Here we collect 6 strontium-doped crystals. For each, the substitution energy and gap between filled and empty levels were calculated with PBE, using the unnamed plane-wave code.

| crystal | crystal structure | defect | substitution energy (eV) | gap between filled and empty levels (eV) |
|---|---|---|---|---|
| Ba3HfTi2O9 | Pmm2 | Sr-doped, cell of 30 atoms | 0.0 | 2.215 |
| EuY2Se4 | I-42d | Sr-doped, cell of 28 atoms | 0.0 | 0.000 |
| KBa4Sb3O | Fmmm | Sr-doped, cell of 36 atoms | 0.1 | 1.032 |
| BaSb2O6 | P-31m | Sr-doped, cell of 54 atoms | 0.1 | 2.866 |
| KBa2AsBr2 | P-6m2 | Sr-doped, cell of 24 atoms | 0.2 | 1.061 |
| KAlF4 | I-4m2 | Sr-doped, cell of 48 atoms | 0.8 | 0.000 |

The 3 crystals that contain potassium have a mean substitution energy of 0.4 eV, while the others have a mean of 0.0 eV. For this set of crystals, the gap between filled and empty levels and the substitution energy vary without any clear link between them. The defects are neutral, and their energies refer to atoms exchanged with the pure elements.